Here we have 10 single layers, and the table gives their ionisation energy and electron affinity as we calculate them with PW91 in Quantum ESPRESSO. The geometry comes from another method: we relax each crystal structure with PBE before computing anything else.

```
crystal	ionisation energy (eV)	electron affinity (eV)
HfSnS4	6.66	6.317
SnPbF8	10.44	7.903
Sn2BrN	5.49	4.791
Hf2TiSe2S4	5.84	5.443
AlCuI4	4.85	4.282
ScInBiSbTe6	5.24	4.992
HfTiSe4	5.58	5.416
ZrTeSe	4.95	4.879
ZrSnS4	6.64	6.353
TiSnF8	10.81	6.874
```

When the electron affinity goes up, the ionisation energy mostly goes up with it. Compare SnPbF8 with TiSnF8. With 7.903 eV against 6.874 eV, SnPbF8 has the larger electron affinity, yet its ionisation energy of 10.44 eV comes out lower than the 10.81 eV we find for TiSnF8.